The values in this table were calculated, not taken from elsewhere: lattice parameter a and band gap for 13 crystals with the zinc-blende structure, from HSE06 runs in VASP 6.6.1.

```json
[
  {"crystal": "CaTe", "a (Å)": 7.098, "band gap (eV)": 3.8},
  {"crystal": "HgTe", "a (Å)": 6.568, "band gap (eV)": 0.0},
  {"crystal": "CdTe", "a (Å)": 6.563, "band gap (eV)": 1.5},
  {"crystal": "InSb", "a (Å)": 6.543, "band gap (eV)": 0.3},
  {"crystal": "TaSn", "a (Å)": 6.278, "band gap (eV)": 0.0},
  {"crystal": "InAs", "a (Å)": 6.103, "band gap (eV)": 0.4},
  {"crystal": "InP", "a (Å)": 5.900, "band gap (eV)": 1.4},
  {"crystal": "GaAs", "a (Å)": 5.676, "band gap (eV)": 1.4},
  {"crystal": "GaP", "a (Å)": 5.460, "band gap (eV)": 2.3},
  {"crystal": "InN", "a (Å)": 4.985, "band gap (eV)": 0.5},
  {"crystal": "TaC", "a (Å)": 4.800, "band gap (eV)": 0.0},
  {"crystal": "BAs", "a (Å)": 4.770, "band gap (eV)": 1.8},
  {"crystal": "SiC", "a (Å)": 4.347, "band gap (eV)": 2.2}
]
```

CaTe had the largest lattice parameter a in the table (7.098 Å), and SiC had the smallest lattice parameter a (4.347 Å). There was no clear trend between the lattice parameter a and the band gap in this set. The 3 crystals that contain tellurium had a mean lattice parameter a of 6.743 Å, against 5.486 Å for the rest. Down one group, the lattice parameter a increased at each step, as the series InN 4.985 Å, InP 5.900 Å, InAs 6.103 Å, InSb 6.543 Å showed. With almost equal lattice parameter a, 4.800 Å for TaC and 4.770 Å for BAs, the two still differed clearly in band gap, 0.0 eV against 1.8 eV.